The table below lists the mean nearest-neighbour distance and formation energy of 8 crystals of three elements, calculated with MACE-MPA-0 in MACE.

| crystal | structure | mean nearest-neighbour distance (Å) | formation energy (eV/atom) |
|---|---|---|---|
| Al2CuB6 | C2/m | 1.9122 | 0.053 |
| Zn3CuO4 | Amm2 | 1.9901 | -1.282 |
| HfSnO4 | P2/c | 2.0582 | -2.742 |
| Co2CuS4 | spinel | 2.2601 | -0.412 |
| ScInN2 | C2/m | 2.2710 | -0.818 |
| NbPtSi | half-Heusler | 2.5894 | -0.438 |
| GaAlSb2 | Pmn2_1 | 2.6809 | -0.168 |
| PtRhMo2 | P3m1 | 2.7379 | 0.017 |

The largest mean nearest-neighbour distance in the table belongs to PtRhMo2, at 2.7379 Å, while the smallest is that of Al2CuB6, at 1.9122 Å. For the crystals considered here, the formation energy and the mean nearest-neighbour distance vary largely independently of each other.